# Ionisation energy and electron affinity of films that contain antimony

The table below lists ionisation energy and electron affinity for 15 films that contain antimony. All values were calculated with PBEsol in VASP 6.6.1. The geometries come from an earlier relaxation with PBE. That is not the method behind the values here.

| crystal | crystal structure | film | ionisation energy (eV) | electron affinity (eV) |
|---|---|---|---|---|
| Cs5Sr2BiSb2(100) | I4mm | 12.0 Å | 2.173 | 2.0 |
| Li4CuAgSb2(11-20) | R3m | 11.5 Å | 3.632 | 3.5 |
| Bi3Sb(010) | Cm | 9.1 Å | 4.316 | 4.2 |
| CdSb(010) | Pbca | 8.4 Å | 4.519 | 3.9 |
| GaAlSb2(11-20) | R3m | 13.2 Å | 4.687 | 4.1 |
| In3SbP2(100) | I-4m2 | 4.4 Å | 4.774 | 3.8 |
| AlIn4Sb3As2(11-20) | R3m | 9.0 Å | 4.790 | 4.0 |
| InSb(11-20) | wurtzite | 9.4 Å | 4.809 | 3.9 |
| AlGa2SbAs2(100) | I-4m2 | 8.4 Å | 4.811 | 4.1 |
| AlInSbAs(11-20) | P3m1 | 19.7 Å | 4.820 | 4.5 |
| B2SbP(110) | – | 8 Å, P at the surface | 4.911 | 4.8 |
| Al2SbAs(11-20) | R3m | 12.7 Å | 4.981 | 4.3 |
| B2SbAs(11-20) | P3m1 | 7.1 Å | 5.008 | 4.3 |
| B2SbN(110) | – | 8 Å, N at the surface | 5.457 | 5.4 |
| PbSb2O6(11-20) | P-31m | 10.8 Å | 7.257 | 5.0 |

Crystals with a larger electron affinity mostly have a higher ionisation energy as well. It is a tendency, not a strict rule. Compare Bi3Sb(010) with InSb(11-20). Bi3Sb(010) has the larger electron affinity of the two, 4.2 eV against 3.9 eV. Its ionisation energy is still lower, 4.316 eV against 4.809 eV. The highest ionisation energy belongs to PbSb2O6(11-20), with 7.257 eV. The lowest belongs to Cs5Sr2BiSb2(100), with 2.173 eV.